Table of calculated maximum atomic spin moment and work function for films that contain manganese

Listed below are the maximum atomic spin moment and work function of 13 films that contain manganese, as calculated with LDA using CP2K 2026.2. All calculations were performed on structures previously relaxed with PBE.

```
crystal	crystal structure	film	max. spin moment of an atom (μB)	work function (eV)
MnSn2Te6(001)	–	8 Å, Sn at the surface	3.5	5.3
MnFeB8(110)	P2/m	7.5 Å	0.5	5.2
MnAlNiSi(110)	F-43m	4.0 Å	3.5	4.6
MnNiGe(11-20)	P6_3/mmc	6.1 Å	3.7	4.6
MnZn3(111)	Cu3Au type	8.8 Å	4.0	4.5
MnCrTe2(11-20)	P-3m1	8.4 Å	4.4	4.4
MnNi(110)	P4/mmm	10.2 Å	4.0	4.4
MnBi(11-20)	NiAs type	6.5 Å	4.2	4.3
MnSi(001)	P2_13	9.1 Å	3.2	4.3
Mn3Sn(0001)	P6_3/mmc	4.3 Å	3.6	4.3
MnNi2Ge(110)	Heusler	4.1 Å	4.2	4.2
Mn2Al5(100)	P4/mbm	13.2 Å	3.2	4.1
CaMnSi(100)	P4/nmm	9.8 Å	2.9	3.4
```

Within this set, the maximum atomic spin moments and work functions show no evident correlation.